Values of maximum zone-centre phonon frequency without LO shift, minimum optical phonon frequency and band gap for 15 crystals that contain sulfur are given below. They were computed with VASP using PBEsol.

\begin{tabular}{lrrr}
\hline
crystal & max. phonon at Γ, no LO shift (cm⁻¹) & min. optical phonon at Γ (cm⁻¹) & band gap (eV) \\
\hline
CsKS (half-Heusler) & 144.4 & 88.56 & 2.02 \\
Hg2SeS (P4/mmm) & 193.0 & 38.15 & 0.00 \\
Bi4S3 (R-3m) & 235.4 & 26.11 & 0.00 \\
InSbS2 (P-6m2) & 281.6 & -38.87 & 0.00 \\
ZnS (NiAs type) & 292.9 & 65.68 & 0.27 \\
ZnCd3S4 (I-42m) & 305.5 & 57.32 & 1.20 \\
GaCuSeS (Pmm2) & 320.1 & 65.88 & 0.16 \\
MgCd3Se2S2 (Cmm2) & 326.8 & 44.37 & 1.18 \\
InTlS2 (I4/mcm) & 330.0 & 13.07 & 0.65 \\
Mg3HgSe2S2 (Cmm2) & 334.0 & 41.36 & 1.47 \\
ScTlS2 (P6\_3/mmc) & 360.1 & 34.75 & 0.76 \\
ScGaCu2S4 (I-42m) & 370.5 & 68.29 & 1.06 \\
LiZnAgS2 (I-4m2) & 462.3 & -56.68 & 0.50 \\
Na3PS4 (I-43m) & 512.5 & 75.74 & 2.14 \\
ZnBeS2 (Pmc2\_1) & 581.7 & 76.35 & 3.13 \\
\hline
\end{tabular}

A higher minimum optical phonon frequency mostly goes with a larger band gap. One exception: minimum optical phonon frequency is 38.15 cm⁻¹ for Hg2SeS and -56.68 cm⁻¹ for LiZnAgS2, while band gap is 0.00 eV for Hg2SeS and 0.50 eV for LiZnAgS2, so the band gap of Hg2SeS is smaller despite its higher minimum optical phonon frequency.

Where the phonon table shows a negative frequency, the frequency is imaginary, and the structure is not stable in this form.